### Overview of the Fermi velocity, density of states near the Fermi level and formation energy of crystals of space group P-3m1 that contain nitrogen

For 8 crystals of space group P-3m1 that contain nitrogen, I calculated the Fermi velocity, density of states near the Fermi level and formation energy with LDA as implemented in SIESTA 5.4.2. The results are collected in the following table.

| crystal | mean Fermi velocity (×10⁵ m/s) | DOS within 0.2 eV of the Fermi level (states/eV per atom) | formation energy (eV/atom) |
|---|---|---|---|
| NbMoN2 | 6.30 | 0.4 | -1.3468 |
| TaVN2 | 3.02 | 0.4 | -1.6588 |
| Hf2CN | 5.56 | 0.3 | -1.6115 |
| VMoN2 | 5.10 | 0.5 | -1.4150 |
| ZrMoN2 | 3.65 | 0.3 | -1.4712 |
| TaMoN2 | 6.37 | 0.4 | -1.3244 |
| VWN2 | 5.18 | 0.5 | -1.3546 |
| NbVN2 | 2.83 | 0.4 | -1.6686 |

In this set, the formation energy is highest for TaMoN2 and lowest for NbVN2. The Fermi velocity and the formation energy mostly rise together in this table: a higher Fermi velocity usually goes with a higher formation energy. The tendency does not hold for Hf2CN and VMoN2. The Fermi velocity of Hf2CN is higher (5.56 ×10⁵ m/s, against 5.10 ×10⁵ m/s for VMoN2). Its formation energy is lower (-1.6115 eV/atom, against -1.4150 eV/atom). The formation energy increases monotonically along VMoN2 -1.4150 eV/atom, NbMoN2 -1.3468 eV/atom, TaMoN2 -1.3244 eV/atom, where only one element changes down a group. The 4 crystals that contain molybdenum have a mean formation energy of -1.3894 eV/atom, compared with -1.5734 eV/atom for the others.